Table of band gap, ionisation energy and electron affinity, films with (001) faces

Scope: 6 films with (001) faces. Quantities: band gap, ionisation energy and electron affinity. All were calculated with r2SCAN in VASP 6.6.1. All geometries come from a prior relaxation with PBE.

| crystal | crystal structure | film | band gap (eV) | ionisation energy (eV) | electron affinity (eV) |
|---|---|---|---|---|---|
| ScN(001) | rock salt | 6.8 Å | 0.538 | 3.6 | 3.110 |
| PbSe(001) | rock salt | 18.6 Å | 1.175 | 4.7 | 3.516 |
| PbTe(001) | rock salt | 19.7 Å | 1.341 | 4.8 | 3.501 |
| Ge(001) | P4_32_12 | 7.2 Å, H-capped | 1.722 | 5.4 | 3.645 |
| SnSe2(001) | Fd-3m | 5.5 Å | 0.862 | 5.8 | 4.912 |
| SiO2(001) | P4_12_12 | 10.7 Å | 4.144 | 8.5 | 4.344 |

Sorting by ionisation energy roughly sorts by band gap too. A higher ionisation energy mostly means a larger band gap. The trend fails for SnSe2(001) and PbTe(001). Of the two, SnSe2(001) has the higher ionisation energy, at 5.8 eV against 4.8 eV. Yet its band gap of 0.862 eV is smaller than the 1.341 eV of PbTe(001). The band gap ranges from 0.538 eV for ScN(001) to 4.144 eV for SiO2(001).